We calculated the shear modulus, volume per atom and Debye temperature of 15 crystals of space group Amm2 that contain germanium with PET-OMat-S, running the calculations in UPET. The table gathers the results. One column needs no calculation at all: the mean atomic mass comes straight from the formula.

```
crystal        shear modulus (GPa)  volume per atom (Å³)  mean atomic mass (u)  elastic Debye temperature (K)
ZrTa5NiGe2                      79                  17.2                 133.3                         318.57
Ni2Pt4SiGe2                     46                  14.5                 119.0                         254.47
Pd4Pt2Ge3                       35                  15.7                 114.9                         229.82
Pd5PtGe3                        36                  15.6                 105.0                         242.61
Gd2SiGe                         39                  23.2                 103.8                         264.51
WMoSi2Ge2                      137                  14.5                  80.2                         520.66
CoPd5Si2Ge                      46                  14.3                  80.0                         308.18
W3MoSi7Ge                      153                  13.9                  76.4                         559.12
Ta2Co4Si3Ge                     80                  13.1                  75.5                         408.60
ScNbGe2                         36                  18.2                  70.8                         300.19
ZrSiGe2                         38                  21.0                  66.1                         326.57
Ti3Co2PtSi2Ge                   82                  14.0                  65.0                         449.70
Mn3Ni3Ge2                       60                  11.8                  60.8                         384.85
Si5Ge2Sn                        46                  22.9                  50.5                         411.76
TiMoSi3Ge                      108                  14.3                  50.1                         583.92
```

Of all the crystals listed, TiMoSi3Ge has the highest Debye temperature and Pd4Pt2Ge3 the lowest Debye temperature, with 583.92 K and 229.82 K. In this table, Debye temperature and shear modulus tend to move in the same direction, with a higher Debye temperature in most cases pairing with a higher shear modulus. Not every pair follows this rule. ZrSiGe2 has a higher Debye temperature than Ni2Pt4SiGe2 (326.57 K against 254.47 K), yet its shear modulus is lower: 38 GPa against 46 GPa. Group the crystals by whether they contain molybdenum. The 3 that do have a mean Debye temperature of 554.57 K, the others one of 324.99 K. Calculations like these do not tell us whether all of these crystals can actually be made. Some of them exist only on paper.